Listed below are the minimum optical phonon frequency and volume per atom of 17 crystals of space group R3m, as obtained from calculations at the AM05 level with SIESTA 5.4.2.

```
crystal     min. optical phonon at Γ (cm⁻¹)  volume per atom (Å³)
CsS3Cl                               -114.4                40.639
CsSe3Cl                               -59.7                43.088
ZnHgSe2                                20.0                25.681
Mg2Zn3Se5                              27.3                24.805
Mg2TeSe                                46.0                30.559
MgHgS2                                 49.0                24.521
SrZrAg2Sn2                             59.6                25.280
KLaBrN                                 71.4                25.309
MgPbSeS                                75.2                23.498
Si6GeSn                                81.3                22.242
MgZnO2                                106.6                12.014
ZnGeN2                                115.6                11.662
MgSnN2                                118.5                14.471
MgGeN2                                147.1                12.266
ZnSiN2                                158.5                10.476
AlInO3                                177.9                11.102
MgSiN2                                193.8                10.991
```

An inverse relation between volume per atom and minimum optical phonon frequency is apparent. Crystals whose volume per atom is larger generally have a lower minimum optical phonon frequency, though not in every case. An exception is KLaBrN. Its volume per atom (25.309 Å³) is larger than that of Mg2Zn3Se5 (24.805 Å³), yet its minimum optical phonon frequency, 71.4 cm⁻¹, is higher than the 27.3 cm⁻¹ of Mg2Zn3Se5. The minimum optical phonon frequency ranges from -114.4 cm⁻¹ for CsS3Cl to 193.8 cm⁻¹ for MgSiN2. Of the crystals in the table, 6 contain nitrogen. Their minimum optical phonon frequency averages 134.2 cm⁻¹, against 42.6 cm⁻¹ for the others. In the table of phonon frequencies, negative values denote imaginary frequencies, which indicate that the structure is not stable in this form.